For 16 films with (110) faces, the work function and density of states near the Fermi level given below were calculated at the PBEsol level using GPAW 26.7.0.

```
crystal            crystal structure                     film  work function (eV)  DOS within 0.2 eV of the Fermi level (states/eV per atom)
Mg2Al3Ga5Au5(110)                  –  11 Å, Mg at the surface                 4.2                                                       0.38
HfTiN2(110)                   P4/mmm                   10.9 Å                 2.5                                                       0.39
NaPb(110)                     P4/mmm                   11.9 Å                 3.2                                                       0.42
NiCuSi(110)             half-Heusler                    7.6 Å                 4.8                                                       0.44
MnAlAu2(110)                 Heusler                    6.7 Å                 4.7                                                       0.44
In2Pt(110)              antifluorite                   11.3 Å                 4.4                                                       0.46
ZrTaSi4(110)                       –   7 Å, Ta at the surface                 3.9                                                       0.58
CoSi2(110)                  fluorite                    7.5 Å                 5.0                                                       0.63
MnNi2Sb(110)                 Heusler                    4.2 Å                 4.5                                                       0.75
Fe3NiB2(110)                    Fmm2                    5.4 Å                 4.5                                                       0.76
W6Mo(110)                       C2/m                    8.7 Å                 4.7                                                       0.79
Mo(110)                          bcc                   11.1 Å                 4.6                                                       0.83
CaHfZnIr(110)                  F-43m                    9.4 Å                 3.2                                                       0.94
TiAl(110)                     P4/mmm                    5.9 Å                 4.1                                                       1.24
FeRh2(110)                         –   8 Å, Fe at the surface                 4.2                                                       1.28
Hf4ZnAu(110)                       –   9 Å, Zn at the surface                 4.1                                                       1.34
```

No clear relation between work function and density of states near the Fermi level is evident in this table. The highest density of states near the Fermi level in the table belongs to Hf4ZnAu(110) (1.34 states/eV per atom). The lowest belongs to Mg2Al3Ga5Au5(110) (0.38 states/eV per atom).